### Point defects in crystals that contain aluminium: maximum atomic spin moment and maximum gap near the Fermi level

The table below lists the maximum atomic spin moment and maximum gap near the Fermi level of 11 point defects in crystals that contain aluminium, all calculated with PBE0 in the unnamed code. The crystal structures used here had been relaxed beforehand with r2SCAN.

```
crystal     crystal structure                            defect  max. spin moment of an atom (μB)  max. gap near the Fermi level (eV)
AlGa2In3N6               P3m1        Fe-doped, cell of 36 atoms                              3.76                                 1.9
Al2CoO4                spinel       O vacancy, cell of 55 atoms                              2.54                                 3.8
ScAlN2                 Pna2_1      Al vacancy, cell of 31 atoms                              0.53                                 1.9
YAlO3                     R32       Y vacancy, cell of 39 atoms                              0.50                                 3.7
ZnAlGaO4                 Imma        Au-doped, cell of 28 atoms                              0.40                                 2.1
GaAlN2                   P3m1                          8.33% Zn                              0.24                                 3.5
AlBN2                  Pmc2_1        Cd-doped, cell of 32 atoms                              0.22                                 4.1
InAlN2                  I-42d      In vacancy, cell of 31 atoms                              0.18                                 0.8
LaYAl2O6                  R32        Pb-doped, cell of 40 atoms                              0.16                                 2.5
ScAlO3                    R3c                            25% Pb                              0.16                                 2.7
YSc3AlN5                   Cm  N interstitial, cell of 51 atoms                              0.16                                 1.6
```

Between the maximum gap near the Fermi level and the maximum atomic spin moment there is no clear relation in this table.